# Table of lattice parameter a and maximum zone-centre phonon frequency without LO shift for crystals of space group P4_12_12

Calculated data: lattice parameter a and maximum zone-centre phonon frequency without LO shift of 6 crystals of space group P4_12_12. Method: PET-OMat-S. Program: UPET. The column for mean atomic mass is not computed. It is taken from the chemical formula.

| crystal | a (Å) | max. phonon at Γ, no LO shift (cm⁻¹) | mean atomic mass (u) |
|---|---|---|---|
| CO2 | 4.0783 | 1225 | 15 |
| SiO2 | 5.0808 | 1176 | 20 |
| GeO2 | 5.0919 | 889 | 35 |
| CdP4 | 5.2538 | 441 | 47 |
| HgP4 | 5.3100 | 424 | 65 |
| SnF2 | 5.2526 | 406 | 52 |

CO2 has the highest maximum zone-centre phonon frequency without LO shift in the table, 1225 cm⁻¹. SnF2 has the lowest maximum zone-centre phonon frequency without LO shift, 406 cm⁻¹. A higher maximum zone-centre phonon frequency without LO shift mostly goes with a lower mean atomic mass in this table. An example that breaks the trend is HgP4, whose maximum zone-centre phonon frequency without LO shift of 424 cm⁻¹ is higher than the 406 cm⁻¹ of SnF2, but whose mean atomic mass of 65 u is higher than the 52 u of SnF2. The series CO2 1225 cm⁻¹, SiO2 1176 cm⁻¹, GeO2 889 cm⁻¹ replaces one element by the next one down its group. The maximum zone-centre phonon frequency without LO shift decreases every time. Split the table by whether the crystals contain oxygen. The 3 that do have a mean maximum zone-centre phonon frequency without LO shift of 1097 cm⁻¹. The others average 424 cm⁻¹.